**Computed maximum zone-centre phonon frequency without LO shift and mean nearest-neighbour distance across crystals of space group Amm2**

Here you will find 18 crystals of space group Amm2 with their maximum zone-centre phonon frequency without LO shift and mean nearest-neighbour distance, each value calculated using PET-MAD-S 1.6 as implemented in UPET 0.3.1.

\begin{tabular}{lrr}
\hline
crystal & max. phonon at Γ, no LO shift (cm⁻¹) & mean nearest-neighbour distance (Å) \\
\hline
HfTi8 & 230.07 & 2.7178 \\
Pd2Pt4Ge3 & 250.65 & 2.5033 \\
ZrMoSi3Ge & 324.07 & 2.6710 \\
Al11Ga & 329.69 & 2.8192 \\
PdPtSi & 358.76 & 2.4461 \\
ZrTiTa2Si2 & 382.85 & 2.5985 \\
Ca4Bi2PN & 398.52 & 2.7262 \\
Al3BSb4 & 466.54 & 2.4945 \\
PbZrO3 & 557.07 & 2.0976 \\
HfTi3N2 & 612.34 & 2.1000 \\
Y2AlIn3N6 & 654.57 & 2.1838 \\
TlSbF8 & 723.51 & 1.9880 \\
Si3PbC4 & 861.63 & 1.9302 \\
Al3SiB5 & 937.13 & 1.9494 \\
HfPN3 & 1093.75 & 1.7263 \\
MgCdH3F & 1439.68 & 1.9520 \\
MgHgH3F & 1441.44 & 1.9271 \\
MgZnH3F & 1519.08 & 1.8424 \\
\hline
\end{tabular}

The maximum zone-centre phonon frequency without LO shift spans a range from 230.07 cm⁻¹ for HfTi8 up to 1519.08 cm⁻¹ for MgZnH3F, which mark the lowest and highest values in the set. As a rough rule in this set, the higher the maximum zone-centre phonon frequency without LO shift, the smaller the mean nearest-neighbour distance, with some pairs breaking the pattern. Ca4Bi2PN runs against this trend. Its maximum zone-centre phonon frequency without LO shift is higher than that of Pd2Pt4Ge3 (398.52 cm⁻¹ against 250.65 cm⁻¹), yet its mean nearest-neighbour distance is larger (2.7262 Å against 2.5033 Å). A further case is Al11Ga compared with HfTi8: Al11Ga has a higher maximum zone-centre phonon frequency without LO shift, 329.69 cm⁻¹ against 230.07 cm⁻¹, but a mean nearest-neighbour distance that is larger, 2.8192 Å against 2.7178 Å. Whether a crystal in this list can be made is a separate question that such calculations do not answer, and some exist only on paper.